Calculated net spin moment per atom, Fermi velocity and density of states near the Fermi level are tabulated for 8 crystals that contain cobalt. Calculations were done with LDA in GPAW 26.7.0. Relaxation of the structures was done earlier, with PBEsol, a different method.

| crystal | structure | net moment per atom (μB) | mean Fermi velocity (×10⁵ m/s) | DOS within 0.2 eV of the Fermi level (states/eV per atom) |
|---|---|---|---|---|
| FeCoS2 | R-3m | 0.76 | 2.0 | 1.04 |
| CoNi2Si | Heusler | 0.27 | 2.1 | 1.26 |
| V2MnCo | P4/mmm | 0.25 | 2.2 | 1.23 |
| Ca2CoAg | P4/mmm | 0.15 | 2.5 | 0.97 |
| CoNiPd2 | P-6m2 | 0.80 | 2.6 | 1.33 |
| Mn2CoPd | P4/mmm | 2.18 | 2.9 | 0.75 |
| Co3Pd | P-6m2 | 1.30 | 3.0 | 1.00 |
| CoNiPt | P3m1 | 0.89 | 3.2 | 1.19 |

The net spin moment per atom ranges from 0.15 μB for Ca2CoAg to 2.18 μB for Mn2CoPd. A tendency is seen: as the Fermi velocity rises, the net spin moment per atom mostly rises with it.

The trend is not followed by Ca2CoAg and FeCoS2. The Fermi velocity of Ca2CoAg is higher (2.5 ×10⁵ m/s, against 2.0 ×10⁵ m/s for FeCoS2), while the net spin moment per atom of Ca2CoAg, at 0.15 μB, is smaller than the 0.76 μB of FeCoS2. The 3 crystals that contain palladium have a mean net spin moment per atom of 1.43 μB, the others a mean of 0.46 μB.